## Computed surface energy, maximum atomic spin moment, work function and density of states near the Fermi level for films with (10-11) faces

Take 6 films with (10-11) faces. Their surface energy, maximum atomic spin moment, work function and density of states near the Fermi level, as listed below, were obtained from PBE calculations in VASP.

| crystal | crystal structure | film | surface energy (J/m²) | max. spin moment of an atom (μB) | work function (eV) | DOS within 0.2 eV of the Fermi level (states/eV per atom) |
|---|---|---|---|---|---|---|
| Al4Co(10-11) | R-3m | 9.8 Å | 1.096 | 0.7 | 4.07 | 0.608 |
| FeCu4(10-11) | R-3m | 4.4 Å | 1.621 | 2.7 | 4.42 | 0.531 |
| AlCo(10-11) | R-3m | 4.7 Å | 1.257 | 1.5 | 4.48 | 0.623 |
| Ni2Cu3(10-11) | R-3m | 8.7 Å | 1.848 | 0.5 | 4.61 | 0.861 |
| Ni4Pd(10-11) | R-3m | 8.9 Å | 1.840 | 0.8 | 4.77 | 1.639 |
| NiPd(10-11) | R-3m | 9.3 Å | 1.486 | 0.8 | 4.91 | 1.658 |

In the table, NiPd(10-11) has the largest work function. That value is 4.91 eV. At the other end sits Al4Co(10-11), with 4.07 eV. The work function and the density of states near the Fermi level tend to move together. A larger work function usually comes with a higher density of states near the Fermi level. There can be exceptions. Not every pair follows this. For FeCu4(10-11), the work function is 4.42 eV, above the 4.07 eV of Al4Co(10-11). But the density of states near the Fermi level of FeCu4(10-11) is 0.531 states/eV per atom, which is lower than the 0.608 states/eV per atom of Al4Co(10-11).